# A table of volume per atom and density of states near the Fermi level for crystals of space group P-6m2

The table lists the volume per atom and density of states near the Fermi level of 9 crystals of space group P-6m2, all calculated with RPBE in Quantum ESPRESSO 7.5.

```json
[
  {"crystal": "VWN2", "volume per atom (Å³)": 9.7, "DOS within 0.2 eV of the Fermi level (states/eV per atom)": 0.517},
  {"crystal": "WMoN2", "volume per atom (Å³)": 10.4, "DOS within 0.2 eV of the Fermi level (states/eV per atom)": 0.558},
  {"crystal": "TaNbN2", "volume per atom (Å³)": 11.1, "DOS within 0.2 eV of the Fermi level (states/eV per atom)": 0.061},
  {"crystal": "HfWN2", "volume per atom (Å³)": 11.3, "DOS within 0.2 eV of the Fermi level (states/eV per atom)": 0.144},
  {"crystal": "IrRu3", "volume per atom (Å³)": 14.2, "DOS within 0.2 eV of the Fermi level (states/eV per atom)": 0.821},
  {"crystal": "Pt3Ir", "volume per atom (Å³)": 15.7, "DOS within 0.2 eV of the Fermi level (states/eV per atom)": 1.891},
  {"crystal": "IrMo3", "volume per atom (Å³)": 15.8, "DOS within 0.2 eV of the Fermi level (states/eV per atom)": 1.003},
  {"crystal": "TaNbP2", "volume per atom (Å³)": 16.2, "DOS within 0.2 eV of the Fermi level (states/eV per atom)": 0.183},
  {"crystal": "Cd2BiCl", "volume per atom (Å³)": 35.4, "DOS within 0.2 eV of the Fermi level (states/eV per atom)": 0.292}
]
```

The density of states near the Fermi level does not follow the volume per atom in any clear way here. Although the volume per atom of Pt3Ir (15.7 Å³) is close to that of IrMo3 (15.8 Å³), their densities of states near the Fermi level differ clearly: 1.891 states/eV per atom against 1.003 states/eV per atom. If we separate the 4 crystals that contain nitrogen from the rest, their mean volume per atom is 10.6 Å³, compared with 19.5 Å³ for the rest. The volume per atom ranges from 9.7 Å³ for VWN2 up to 35.4 Å³ for Cd2BiCl.